**Band gaps across crystals of two elements**

This entry covers 13 crystals of two elements. Their band gaps come from LDA calculations run in ABINIT 10.8.3. All calculations start from structures that had already been relaxed with r2SCAN+D3(BJ). The mean atomic mass needs no calculation, since the formula alone fixes it.

```
crystal	structure	mean atomic mass (u)	band gap (eV)
AlCl3	R-3	33.3	5.20
BaO	P4/nmm	76.7	3.40
CdCl2	R-3m	61.1	3.14
Se2C	Cmce	56.7	1.80
GaS	R3m	50.9	1.45
SnS2	CdI2 type	60.9	1.22
WS2	P6_3/mmc	82.7	0.93
HfS2	CdI2 type	80.9	0.89
PdO2	CdI2 type	46.1	0.81
SeI2	rutile	110.9	0.76
TeI2	rutile	127.1	0.65
HfSe2	CdI2 type	112.1	0.37
InSe	P-6m2	96.9	0.17
```

AlCl3 has the largest band gap in the table, at 5.20 eV, and InSe the smallest, at 0.17 eV. As a rule, the band gap goes down as the mean atomic mass goes up, though not in every case. It does not hold for BaO and PdO2. Here the crystal with the higher mean atomic mass, BaO (76.7 u against 46.1 u), is also the one whose band gap is larger (3.40 eV against 0.81 eV).

The band gaps here come from LDA, which usually gives smaller values than experiment.